# Calculated volumes per atom of crystals that contain tantalum

Calculated values (PBE, VASP 6.6.1) of the volumes per atom for 10 crystals that contain tantalum follow. The formula alone determines the mean atomic mass given in the table.

| crystal | structure | mean atomic mass (u) | volume per atom (Å³) |
|---|---|---|---|
| K2TaCl2F4 | P4/mmm | 45.12 | 24.6 |
| TaMoAs3 | C2/m | 100.33 | 18.3 |
| Zr2TiTaSi4 | Pm | 65.45 | 16.4 |
| Ta2PbO6 | R3 | 73.90 | 14.1 |
| HfTaFe4 | P-3m1 | 97.14 | 13.6 |
| TaMn2Co2Ir | Pmma | 100.15 | 13.2 |
| Ta3Mo3Si2C4 | P-3m1 | 77.91 | 12.5 |
| NaTaO3 | Pnma | 50.39 | 12.1 |
| TaWO4 | Pmn2_1 | 71.46 | 11.7 |
| TaW3N4 | Amm2 | 98.56 | 10.5 |

Volume per atom does not follow mean atomic mass in any clear way across these crystals. TaMoAs3 (mean atomic mass 100.33 u) and TaW3N4 (mean atomic mass 98.56 u) are close in mean atomic mass but differ clearly in volume per atom, 18.3 Å³ against 10.5 Å³.